# Mean nearest-neighbour distance, surface energy, ionisation energy and band gap of films with (110) faces

SIESTA 5.4.2 calculations at the PBEsol+D3(BJ) level were carried out for 6 films with (110) faces, and the resulting mean nearest-neighbour distance, surface energy, ionisation energy and band gap are tabulated below.

| crystal | crystal structure | film | mean nearest-neighbour distance (Å) | surface energy (J/m²) | ionisation energy (eV) | band gap (eV) |
|---|---|---|---|---|---|---|
| MgZnO2(110) | P4/mmm | 8.5 Å | 2.10 | 1.547 | 4.401 | 1.5 |
| HgS(110) | zinc blende | 16.7 Å | 2.49 | 0.529 | 5.618 | 0.5 |
| ZnSe(110) | zinc blende | 12.0 Å | 2.42 | 0.735 | 5.852 | 1.9 |
| ZnO(110) | rock salt | 12.1 Å | 2.07 | 2.458 | 4.940 | 0.2 |
| MgO(110) | rock salt | 6.0 Å | 2.01 | 2.986 | 4.441 | 2.0 |
| CaSO4(110) | F-43m | 6.0 Å | 1.62 | 0.193 | 7.470 | 5.4 |

Where the ionisation energy is higher, the surface energy is, as a rule, lower. This tendency is not followed by ZnSe(110) and HgS(110). Although ZnSe(110) has the higher ionisation energy (5.852 eV against 5.618 eV), its surface energy is higher (0.735 J/m² against 0.529 J/m²). The highest ionisation energy in the table is found for CaSO4(110) (7.470 eV), the lowest for MgZnO2(110) (4.401 eV).